## Calculated work function and density of states near the Fermi level for films with (110) faces

This brief covers 7 films with (110) faces. For each, it gives work function and density of states near the Fermi level. The values come from LDA calculations run in CP2K 2026.2. These calculations start from structures relaxed with PBE.

```
crystal,crystal structure,film,work function (eV),DOS within 0.2 eV of the Fermi level (states/eV per atom)
NiSi2(110),fluorite,9.6 Å,4.9,0.271
FeCo(110),CsCl type,8.0 Å,4.6,0.692
VNi4Mo(110),C2/m,9.8 Å,4.7,1.013
ZnCu(110),CsCl type,10.5 Å,5.0,0.300
MnFeB8(110),P2/m,5.0 Å,5.4,0.231
TiAl(110),P4/mmm,12.0 Å,4.2,0.954
TiVSi4(110),F222,4.1 Å,4.2,0.700
```

The trend is negative. A larger work function usually comes with a lower density of states near the Fermi level. VNi4Mo(110) goes against this trend. Its work function is larger than that of TiVSi4(110), 4.7 eV against 4.2 eV. Yet its density of states near the Fermi level is higher, 1.013 states/eV per atom against 0.700 states/eV per atom.